Listed here are 9 crystals that contain bismuth together with their elastic constant C11, elastic constant C12 and formation energy, which were obtained from SevenNet-l3i5+D3(BJ) calculations in SevenNet 0.13.0.

| crystal | C11 (GPa) | C12 (GPa) | formation energy (eV/atom) |
|---|---|---|---|
| LaAl2BiO6 (P4/mmm) | 313.9 | 164.61 | −2.7861 |
| NaBiO3 (R-3c) | 190.8 | 86.50 | −1.1892 |
| HfRhBi (half-Heusler) | 190.6 | 122.07 | −0.6325 |
| LaBiTe2O (P4/nmm) | 91.4 | 56.61 | −1.5894 |
| Al4BiAs3 (P3m1) | 90.2 | 45.45 | −0.2396 |
| BiSbTeSe2 (R3m) | 66.6 | 27.85 | −0.2652 |
| Bi8Se9 (R-3m) | 64.6 | 28.52 | −0.3590 |
| InBiTeSe2 (R3m) | 63.1 | 40.27 | −0.3744 |
| BiSbTe3 (R3m) | 62.6 | 24.04 | −0.1948 |

Moving to entries with a higher elastic constant C12, one usually finds that the formation energy is lower. An exception is HfRhBi: its elastic constant C12 (122.07 GPa) is higher than that of LaBiTe2O (56.61 GPa), yet its formation energy, −0.6325 eV/atom, is higher than that of LaBiTe2O (−1.5894 eV/atom). Likewise, Al4BiAs3 shows the higher elastic constant C12 when compared with Bi8Se9 (45.45 GPa and 28.52 GPa, respectively), but its formation energy is higher (−0.2396 eV/atom against −0.3590 eV/atom). Splitting the table into the 3 crystals that contain oxygen and the rest gives mean values of formation energy of −1.8549 eV/atom and −0.3443 eV/atom, respectively. Across the table, the formation energy ranges from −2.7861 eV/atom for LaAl2BiO6 to −0.1948 eV/atom for BiSbTe3.